**A table of outward shift of the neighbours and defect formation energy for point defects in crystals that contain platinum**

Using the unnamed code with r2SCAN, we obtained the outward shift of the neighbours and defect formation energy of 9 point defects in crystals that contain platinum, listed below.

```
crystal     crystal structure                                                defect  mean outward shift of neighbours (Å)  defect formation energy (eV)
Pd2Pt                   P-3m1  Pd vacancy (next to 9 Pd and 3 Pt), cell of 23 atoms                                -0.030                          1.03
NbCo4Pt                 F-43m                   Pt-on-Co antisite, cell of 24 atoms                                 0.079                          0.03
Pt4Si3Ge                   Pm            Pt vacancy (site 1 of 4), cell of 31 atoms                                -0.110                          1.81
PtSb2                    Pa-3                   Sb-on-Pt antisite, cell of 48 atoms                                 0.204                          1.34
Hf2AlPt2Sb              I-42d                          Hf vacancy, cell of 23 atoms                                -0.013                          4.49
PtRh                     R-3m                          Rh vacancy, cell of 31 atoms                                -0.027                          1.21
PdPt5Si5Ge               P4mm            Si vacancy (site 3 of 5), cell of 47 atoms                                 0.109                          0.40
Ca2PtO4                  Pbam   O vacancy (next to 4 Ca and 1 Pt), cell of 27 atoms                                -0.008                          3.83
BaPtP                   P2_13                           P vacancy, cell of 23 atoms                                 0.412                          2.79
```

Among these crystals, the P vacancy in BaPtP has the largest outward shift of the neighbours (0.412 Å) and the Pt vacancy in Pt4Si3Ge the smallest (-0.110 Å). No clear trend links the defect formation energy to the outward shift of the neighbours within this table.